GPAW 26.7.0 calculations at the r2SCAN+D3(BJ) level were carried out for 8 crystals that contain sulfur, and the resulting density of states near the Fermi level and formation energy are tabulated below.

<table>
<tr><th>crystal</th><th>DOS within 0.2 eV of the Fermi level (states/eV per atom)</th><th>formation energy (eV/atom)</th></tr>
<tr><td>ReWS4 (P-6m2)</td><td>0.58</td><td>-0.72</td></tr>
<tr><td>Cu2TeS (P4mm)</td><td>0.62</td><td>-0.14</td></tr>
<tr><td>Nb2WS6 (P-6m2)</td><td>0.58</td><td>-1.17</td></tr>
<tr><td>TaS2 (CdI2 type)</td><td>0.51</td><td>-1.27</td></tr>
<tr><td>TiWTe2S2 (P3m1)</td><td>0.29</td><td>-0.78</td></tr>
<tr><td>NbPtSe2S2 (P-6m2)</td><td>0.69</td><td>-0.61</td></tr>
<tr><td>Nb2PdS6 (C2/m)</td><td>0.13</td><td>-1.05</td></tr>
<tr><td>Re2TeSeS2 (P3m1)</td><td>0.75</td><td>-0.20</td></tr>
</table>

The formation energy is mostly higher where the density of states near the Fermi level is higher. An exception is formed by Nb2WS6 and TiWTe2S2: the density of states near the Fermi level of Nb2WS6 (0.58 states/eV per atom) is higher than that of TiWTe2S2 (0.29 states/eV per atom), yet its formation energy (-1.17 eV/atom) is lower than that of TiWTe2S2 (-0.78 eV/atom). The density of states near the Fermi level ranges from 0.13 states/eV per atom for Nb2PdS6 to 0.75 states/eV per atom for Re2TeSeS2.

Whether each of these crystals can actually be made is not shown by such calculations, and some are known only on paper.